Table of elastic constant C11, elastic constant C13 and shear modulus, crystals that contain zinc

Set: 8 crystals that contain zinc. Quantities: elastic constant C11, elastic constant C13 and shear modulus. Source: PET-MAD-S 1.6 calculations in UPET 0.3.1. The mean atomic mass was not computed in these runs. It is set by the composition. These results say nothing about whether each crystal can be made. Some of the crystals are only known on paper.

```
crystal       structure  mean atomic mass (u)  C11 (GPa)  C13 (GPa)  shear modulus (GPa)
ZnCu          NiAs type                  64.5        169       70.3                 51.2
Sc4Zn2CuIr         R-3m                  70.8        155       53.6                 45.7
Zn2BeS3            P3m1                  39.3        139       43.4                 41.4
Mg3ZnSe4           R-3m                  56.8        122       37.8                 37.0
MgZnSe2           P-6m2                  61.9         89       35.6                 20.3
Zn2Cd2TeSe2S       P3m1                  84.1         77       34.5                 20.0
ZnSn2Te3          P-3m1                 114.3         59       31.2                 15.7
LiZnPSe4            I-4                  59.9         46       23.8                 15.5
```

Top of the range in elastic constant C13: ZnCu, 70.3 GPa. Bottom: LiZnPSe4, 23.8 GPa. No pair of crystals is out of order: a higher rank in shear modulus always means a higher rank in elastic constant C13. Split the table by whether the crystals contain selenium. The 4 that do have a mean elastic constant C13 of 32.9 GPa. The others have 49.6 GPa.